# Crystals with the Heusler structure: shear modulus and lattice parameter a

I ran PBEsol calculations in GPAW on 14 crystals with the Heusler structure, and the table below collects their shear modulus and lattice parameter a.

| crystal | shear modulus (GPa) | a (Å) |
|---|---|---|
| KNa2As | 14.08 | 7.328 |
| LaMg2Ag | 18.27 | 7.158 |
| Cd2AgAu | 18.81 | 6.617 |
| Li2InCd | 22.62 | 6.584 |
| LiAg2Sn | 21.72 | 6.550 |
| NaLi2As | 26.98 | 6.402 |
| LiGa2Au | 15.71 | 6.313 |
| LiAg2Ge | 27.57 | 6.306 |
| Li2CdSi | 18.64 | 6.273 |
| LiAlAg2 | 37.30 | 6.248 |
| Li2AlAg | 20.63 | 6.206 |
| ZnNi2Ge | 40.64 | 5.726 |
| MnGaCo2 | 94.46 | 5.656 |
| MnCo2Si | 119.38 | 5.577 |

Of all entries, KNa2As shows the largest lattice parameter a, 7.328 Å. At the other end is MnCo2Si, with 5.577 Å. Where the lattice parameter a is larger, the shear modulus is usually lower.

Compare Li2InCd with Li2CdSi: Li2InCd has the larger lattice parameter a (6.584 Å versus 6.273 Å), but a shear modulus (22.62 GPa) that is higher than that of Li2CdSi (18.64 GPa). A second exception: Cd2AgAu has the larger lattice parameter a (6.617 Å against 6.313 Å for LiGa2Au), yet its shear modulus is higher (18.81 GPa against 15.71 GPa).